# Crystals that contain silver and their density, formation energy and volume per atom

We used GPAW with r2SCAN to calculate the density, formation energy and volume per atom of 9 crystals that contain silver. The table shows the values.

```
crystal             density (g/cm³)  formation energy (eV/atom)  volume per atom (Å³)
LiAgPdH2 (Cmcm)                 6.8                      −0.190                 10.84
CuAg (CsCl type)                9.8                       0.129                 14.48
CdAg (CsCl type)                9.8                      −0.067                 18.68
In3Ni2Ag (Cmmm)                 8.4                      −0.141                 18.69
AgCl (CsCl type)                6.1                      −0.510                 19.52
Ag3Sb (Pmm2)                    9.4                       0.114                 19.73
AgSn (P3m1)                     8.5                       0.191                 22.25
ScAgTeS (Pmm2)                  5.5                      −1.074                 23.41
Cs2AgSbCl6 (Fm-3m)              3.8                      −1.524                 30.64
```

The density tends to be higher in crystals whose formation energy is higher. The tendency does not hold for AgSn and CdAg. Although the formation energy of AgSn is higher (0.191 eV/atom against −0.067 eV/atom), its density is lower (8.5 g/cm³ against 9.8 g/cm³).

These calculations do not show whether all of these crystals can be made. Some exist only on paper.